The table lists mean nearest-neighbour distance and band gap for 10 crystals of space group P4/mmm that contain iodine, all calculated with AM05 in SIESTA.

| crystal | mean nearest-neighbour distance (Å) | band gap (eV) |
|---|---|---|
| CsPbICl2 | 3.156 | 1.49 |
| ScP2S4I | 2.412 | 0.00 |
| K2HI | 3.379 | 2.96 |
| KSnI2Br | 3.238 | 0.18 |
| K2ICl | 3.412 | 4.45 |
| CsPbIF2 | 2.859 | 1.98 |
| CsPbIBr2 | 3.264 | 1.40 |
| Cs2IBr | 3.865 | 4.03 |
| Rb2CdPbI6 | 3.245 | 0.34 |
| KCdI2Br | 3.094 | 0.00 |

Looking down the mean nearest-neighbour distance column, the values run from 2.412 Å for ScP2S4I to 3.865 Å for Cs2IBr. Sorting by band gap roughly sorts by mean nearest-neighbour distance as well, with a larger band gap usually meaning a larger mean nearest-neighbour distance. Not every pair follows the tendency. The band gap of CsPbIF2 is larger than that of KSnI2Br (1.98 eV versus 0.18 eV), while its mean nearest-neighbour distance of 2.859 Å is smaller than the 3.238 Å of KSnI2Br. Also off the trend are CsPbICl2 and Rb2CdPbI6. The band gap of CsPbICl2 is larger (1.49 eV against 0.34 eV), while its mean nearest-neighbour distance is smaller than that of Rb2CdPbI6 (3.156 Å against 3.245 Å). As the varied element moves down its group (CsPbIF2 2.859 Å, CsPbICl2 3.156 Å, CsPbIBr2 3.264 Å), the mean nearest-neighbour distance grows at each step.